Computed values of Young's modulus and maximum zone-centre phonon frequency without LO shift across crystals that contain gallium

For 10 crystals that contain gallium, the Young's modulus and maximum zone-centre phonon frequency without LO shift were calculated with PBEsol using VASP. The results are collected in the following table.

| crystal | Young's modulus (GPa) | max. phonon at Γ, no LO shift (cm⁻¹) |
|---|---|---|
| ScGaAsP (P3m1) | 35 | 357.75 |
| Ga2In2SbAs3 (R3m) | 75 | 250.94 |
| Ga4SbAs3 (Pmm2) | 95 | 261.48 |
| Ga2InAsP2 (Imm2) | 103 | 346.25 |
| AlGa2As2P (Imm2) | 112 | 417.44 |
| Ga5As3P2 (Cm) | 117 | 361.84 |
| Ga3AsPN (Imm2) | 136 | 456.64 |
| AlGa2P2N (Cm) | 151 | 661.01 |
| VGaO4 (Cmmm) | 240 | 794.21 |
| ScAl2GaN4 (P4mm) | 411 | 742.18 |

In general, the Young's modulus is higher where the maximum zone-centre phonon frequency without LO shift is higher, with some exceptions. The tendency does not hold for ScGaAsP and Ga4SbAs3: with 357.75 cm⁻¹ the maximum zone-centre phonon frequency without LO shift of ScGaAsP is higher than the 261.48 cm⁻¹ of Ga4SbAs3, while the Young's modulus of ScGaAsP, 35 GPa, is lower than that of Ga4SbAs3, 95 GPa. Of the crystals in the table, ScAl2GaN4 has the highest Young's modulus at 411 GPa, and ScGaAsP the lowest at 35 GPa. The mean Young's modulus is 96 GPa for the 7 crystals that contain arsenic and 267 GPa for all other crystals in the table.